### Computed density, density of states near the Fermi level and volume per atom across a set of crystals of two elements

Listed here are 6 crystals of two elements together with their density, density of states near the Fermi level and volume per atom, which were obtained from MS1 calculations in VASP 6.6.1. The mean atomic mass is not a calculated result but follows directly from the chemical formula.

| crystal | density (g/cm³) | DOS within 0.2 eV of the Fermi level (states/eV per atom) | volume per atom (Å³) | mean atomic mass (u) |
|---|---|---|---|---|
| In2Se3 (C2/m) | 5.54 | 0.111 | 27.9 | 93 |
| MoP2 (Cmc2_1) | 5.97 | 0.158 | 14.6 | 53 |
| Cu2Ag (Immm) | 9.84 | 0.271 | 13.2 | 78 |
| NiMo (Pmma) | 10.04 | 0.836 | 12.8 | 77 |
| Hf3B2 (P4/mbm) | 12.94 | 0.832 | 14.3 | 111 |
| PtRh2 (Immm) | 15.88 | 1.388 | 14.0 | 134 |

Among these crystals, PtRh2 has the highest density of states near the Fermi level, 1.388 states/eV per atom, and In2Se3 the lowest density of states near the Fermi level, 0.111 states/eV per atom. Crystals with a higher density tend to have a higher density of states near the Fermi level as well. An exception is Hf3B2: its density (12.94 g/cm³) is higher than that of NiMo (10.04 g/cm³), yet its density of states near the Fermi level, 0.832 states/eV per atom, is lower than that of NiMo (0.836 states/eV per atom).